Crystals of space group P-3m1 that contain oxygen: effective electron mass and mean nearest-neighbour distance

The following table gathers calculated effective electron mass and mean nearest-neighbour distance for 13 crystals of space group P-3m1 that contain oxygen. The calculations were performed in VASP 6.6.1 at the PBE level. It should be borne in mind that the mean atomic mass follows from the formula rather than from the calculations.

| crystal | electron mass (mₑ) | mean nearest-neighbour distance (Å) | mean atomic mass (u) |
|---|---|---|---|
| SrTiAl2O6 | 3.43 | 1.917 | 28.54 |
| SrZrAl2O6 | 1.90 | 1.938 | 32.88 |
| ScGaCu2O4 | 0.46 | 1.911 | 38.22 |
| La2YAl3O9 | 0.54 | 2.040 | 39.44 |
| LuYAl2O6 | 0.38 | 1.941 | 41.38 |
| SrHfAl2O6 | 1.39 | 1.935 | 41.61 |
| Na3Ta2NbO9 | 0.42 | 2.152 | 44.52 |
| BaSr2Zr3O9 | 0.51 | 2.258 | 48.68 |
| Ba3SrNb2O9 | 0.90 | 2.186 | 55.29 |
| Y2SeO2 | 0.64 | 2.426 | 57.76 |
| Rb2Al2Bi2O7 | 0.75 | 2.031 | 58.07 |
| Lu2GaInO6 | 0.24 | 2.154 | 63.05 |
| Ba3Nb2PbO9 | 1.45 | 2.187 | 63.27 |

The effective electron mass is largest for SrTiAl2O6, with 3.43 mₑ, and smallest for Lu2GaInO6, with 0.24 mₑ. Within this table, the effective electron mass and the mean atomic mass show no clear relation to one another.

A steady fall in effective electron mass is seen in the series SrTiAl2O6 3.43 mₑ, SrZrAl2O6 1.90 mₑ, SrHfAl2O6 1.39 mₑ, where only one element changes, moving down its group. Those crystals that contain strontium, 5 in number, average 1.63 mₑ in effective electron mass, whereas the rest average 0.61 mₑ.